# Crystals with the hcp structure: maximum zone-centre phonon frequency without LO shift and lattice parameter c

The table below lists the maximum zone-centre phonon frequency without LO shift and lattice parameter c of 9 crystals with the hcp structure, all calculated with CHGNet 0.3.0 in the chgnet package.

| crystal | max. phonon at Γ, no LO shift (cm⁻¹) | c (Å) |
|---|---|---|
| Sr | 86.9 | 6.9640 |
| Y | 110.6 | 5.8674 |
| Lu | 86.4 | 5.6503 |
| Zr | 117.3 | 5.2510 |
| Mg | 165.9 | 5.1331 |
| Tc | 59.0 | 4.3994 |
| Ni | 289.9 | 4.0472 |
| Co | 168.0 | 4.0394 |
| Be | 527.0 | 3.6728 |

As a general trend, a crystal with a larger lattice parameter c tends to have a lower maximum zone-centre phonon frequency without LO shift. Compare Y with Tc. The lattice parameter c is 5.8674 Å for Y and 4.3994 Å for Tc, so Y has the larger lattice parameter c, but its maximum zone-centre phonon frequency without LO shift is higher: 110.6 cm⁻¹ against 59.0 cm⁻¹. The highest maximum zone-centre phonon frequency without LO shift in the table belongs to Be, at 527.0 cm⁻¹, and the lowest to Tc, at 59.0 cm⁻¹.